**Calculated mean nearest-neighbour distance and surface energy of films that contain oxygen**

The table below lists the mean nearest-neighbour distance and surface energy of 9 films that contain oxygen, all calculated with MACE-MPA-0 in MACE 0.3.16.

```
crystal,crystal structure,film,mean nearest-neighbour distance (Å),surface energy (J/m²)
Al2O3(0001),R-3c,8.7 Å,1.80,1.6
AlGaO3(11-20),R3c,9.8 Å,1.86,1.6
ZnO(10-10),wurtzite,5.6 Å,1.91,0.8
IrO2(101),rutile,7.7 Å,1.94,1.7
HfO2(100),P4_2/mnm,4.9 Å,1.98,1.1
LaAlO3(11-20),R-3c,10.7 Å,1.99,1.1
CrPbO4(010),Cmmm,13.4 Å,2.00,0.5
PbSbBrO2(100),I4mm,5.9 Å,2.36,0.4
La2O3(0001),P-3m1,18.6 Å,2.44,0.7
```

- Among the crystals in the table, La2O3(0001) has the largest mean nearest-neighbour distance, at 2.44 Å, and Al2O3(0001) the smallest, at 1.80 Å.
- As a rule, though not without exceptions, the crystals whose mean nearest-neighbour distance is larger are those whose surface energy is lower.
- The comparison of IrO2(101) with Al2O3(0001) runs against this pattern. Although IrO2(101) has a larger mean nearest-neighbour distance (1.94 Å versus 1.80 Å), its surface energy of 1.7 J/m² is higher than that of Al2O3(0001) (1.6 J/m²).
- Although LaAlO3(11-20) and CrPbO4(010) are almost equal in mean nearest-neighbour distance, at 1.99 Å and 2.00 Å, their surface energy differs markedly: 1.1 J/m² against 0.5 J/m².